Crystals of space group P-3m1 that contain nitrogen: effective electron mass and density

We calculated the effective electron mass and density of 7 crystals of space group P-3m1 that contain nitrogen. The method was r2SCAN, and the program was VASP 6.6.1. Unlike the other columns, the mean atomic mass is not computed. It is fixed by the composition.

```
crystal	electron mass (mₑ)	density (g/cm³)	mean atomic mass (u)
Ca2NF	0.386	3.0	28.29
Li6I3N	0.386	3.6	43.63
Mg2ZnN2	0.150	4.2	28.40
Zr2SN2	0.429	5.5	48.50
Sc2InN3	0.539	5.8	41.13
Ba2NF	0.644	5.8	76.92
Hf2N2O	0.498	11.4	80.20
```

The density generally increases with the effective electron mass. This holds for most, though not necessarily all, of the crystals. An example against the trend is Ca2NF. Its effective electron mass of 0.386 mₑ exceeds the 0.150 mₑ of Mg2ZnN2. Its density of 3.0 g/cm³ is nonetheless lower than that of Mg2ZnN2, which is 4.2 g/cm³. The effective electron mass of Ba2NF is the largest in this set, at 0.644 mₑ. At the other end, Mg2ZnN2 has an effective electron mass of 0.150 mₑ.